Below are effective hole mass, Poisson's ratio and Debye temperature of 13 crystals that contain yttrium. All values were calculated with r2SCAN in the unnamed code.

```json
[
  {"crystal": "YSc4N5 (Immm)", "hole mass (mₑ)": 0.360, "Poisson's ratio": 0.19, "elastic Debye temperature (K)": 824.53},
  {"crystal": "Y2Sc5AlN8 (P4/mmm)", "hole mass (mₑ)": 0.368, "Poisson's ratio": 0.20, "elastic Debye temperature (K)": 806.35},
  {"crystal": "YSc2N3 (Cmcm)", "hole mass (mₑ)": 0.364, "Poisson's ratio": 0.20, "elastic Debye temperature (K)": 775.03},
  {"crystal": "YAlN2 (P4/mmm)", "hole mass (mₑ)": 0.292, "Poisson's ratio": 0.20, "elastic Debye temperature (K)": 770.42},
  {"crystal": "Y2Sc5GaN8 (P4/mmm)", "hole mass (mₑ)": 0.365, "Poisson's ratio": 0.21, "elastic Debye temperature (K)": 757.11},
  {"crystal": "Y2AlN3 (Immm)", "hole mass (mₑ)": 0.442, "Poisson's ratio": 0.27, "elastic Debye temperature (K)": 602.79},
  {"crystal": "Gd3YSc4O12 (Pm)", "hole mass (mₑ)": 1.052, "Poisson's ratio": 0.29, "elastic Debye temperature (K)": 540.96},
  {"crystal": "YGa2InO6 (P-3m1)", "hole mass (mₑ)": 2.030, "Poisson's ratio": 0.32, "elastic Debye temperature (K)": 525.87},
  {"crystal": "YGaO3 (R3c)", "hole mass (mₑ)": 2.213, "Poisson's ratio": 0.28, "elastic Debye temperature (K)": 525.35},
  {"crystal": "Lu5Y2GaN8 (P4/mmm)", "hole mass (mₑ)": 0.306, "Poisson's ratio": 0.20, "elastic Debye temperature (K)": 522.39},
  {"crystal": "Y2O3 (P-3m1)", "hole mass (mₑ)": 0.948, "Poisson's ratio": 0.35, "elastic Debye temperature (K)": 429.03},
  {"crystal": "YTlO3 (R32)", "hole mass (mₑ)": 1.925, "Poisson's ratio": 0.36, "elastic Debye temperature (K)": 323.65},
  {"crystal": "Y2Au2SO3 (Pm)", "hole mass (mₑ)": 1.087, "Poisson's ratio": 0.38, "elastic Debye temperature (K)": 202.40}
]
```

YSc4N5 has the highest Debye temperature at 824.53 K. Y2Au2SO3 has the lowest Debye temperature at 202.40 K. On the whole, Debye temperature runs against Poisson's ratio: the higher the Poisson's ratio, the lower the Debye temperature, with exceptions. Y2AlN3 and Lu5Y2GaN8 go against this: Y2AlN3 has the higher Poisson's ratio (0.27 against 0.20) but the higher Debye temperature (602.79 K against 522.39 K).